### A table of electron affinity and minimum direct gap for single layers that contain bromine

For 6 single layers that contain bromine, the electron affinity and minimum direct gap were calculated with LDA in VASP 6.6.1, and the results are collected below. The crystal structures had been relaxed beforehand with a different method, PBE+D3(BJ).

```json
[
  {"crystal": "AuBr", "electron affinity (eV)": 3.690, "minimum direct gap (eV)": 1.874},
  {"crystal": "CaCdBr4", "electron affinity (eV)": 4.397, "minimum direct gap (eV)": 3.237},
  {"crystal": "NbSe2Br2", "electron affinity (eV)": 4.439, "minimum direct gap (eV)": 1.020},
  {"crystal": "ZnGeBr6", "electron affinity (eV)": 5.758, "minimum direct gap (eV)": 1.349},
  {"crystal": "MgGeBr6", "electron affinity (eV)": 5.817, "minimum direct gap (eV)": 1.479},
  {"crystal": "TiBrN", "electron affinity (eV)": 5.951, "minimum direct gap (eV)": 0.511}
]
```

Crystals with a larger minimum direct gap tend to have a smaller electron affinity. One exception is MgGeBr6, which has a larger minimum direct gap than NbSe2Br2 (1.479 eV against 1.020 eV) but a larger electron affinity (5.817 eV against 4.439 eV). Of the crystals in the table, CaCdBr4 has the largest minimum direct gap, at 3.237 eV, while TiBrN has the smallest, at 0.511 eV.